The table below lists the outward shift of the neighbours, maximum shift of a host atom and defect formation energy of 9 point defects in crystals that contain germanium, which I calculated with optB88-vdW in CP2K.

| crystal | crystal structure | defect | mean outward shift of neighbours (Å) | max. shift of a host atom (Å) | defect formation energy (eV) |
|---|---|---|---|---|---|
| Si3Ge4Sn | Pmm2 | Sn-on-Ge antisite (next to 2 Si and 2 Sn), cell of 32 atoms | 0.127 | 0.132 | 0.5 |
| SiGe4 | C2/m | Ge-on-Si antisite, cell of 30 atoms | 0.051 | 0.053 | -0.1 |
| GeSnSe2 | Pmc2_1 | Ge vacancy, cell of 31 atoms | 0.038 | 0.380 | 1.8 |
| Ge3Bi2Te6 | R3m | Ge vacancy (site 2 of 3), cell of 32 atoms | -0.031 | 0.207 | 0.9 |
| GeSb2Te4 | R-3m | Sb-on-Te antisite (next to 3 Ge and 3 Te), cell of 28 atoms | -0.061 | 0.173 | 0.4 |
| Ge3Sn3N8 | P-6 | N vacancy (next to 2 Ge and 1 Sn), cell of 27 atoms | -0.130 | 0.412 | 1.4 |
| GeBi2Te4 | R-3m | Te vacancy (3-fold site), cell of 27 atoms | -0.170 | 0.408 | 1.6 |
| SiGe11 | Cm | Ge vacancy (site 3 of 11), cell of 23 atoms | -0.173 | 0.472 | 2.5 |
| GeSb2Te2Se2 | R3m | Te vacancy (next to 3 Sb), cell of 27 atoms | -0.176 | 0.370 | 1.5 |

The outward shift of the neighbours ranges from -0.176 Å for the Te vacancy in GeSb2Te2Se2 to 0.127 Å for the Sn-on-Ge antisite in Si3Ge4Sn. The outward shift of the neighbours and the maximum shift of a host atom mostly move in opposite directions in this table: a larger outward shift of the neighbours usually goes with a smaller maximum shift of a host atom. For the N vacancy in Ge3Sn3N8 and the Te vacancy in GeSb2Te2Se2, the trend is reversed: the N vacancy in Ge3Sn3N8 has the larger outward shift of the neighbours of the two (-0.130 Å and -0.176 Å), but the maximum shift of a host atom of the N vacancy in Ge3Sn3N8 (0.412 Å) is larger than that of the Te vacancy in GeSb2Te2Se2 (0.370 Å). Averaged over the 3 crystals that contain tin, the outward shift of the neighbours is 0.012 Å. For the remaining crystals, the mean is -0.093 Å.

All defects considered here are neutral. I give their energies for atoms exchanged with the pure elements.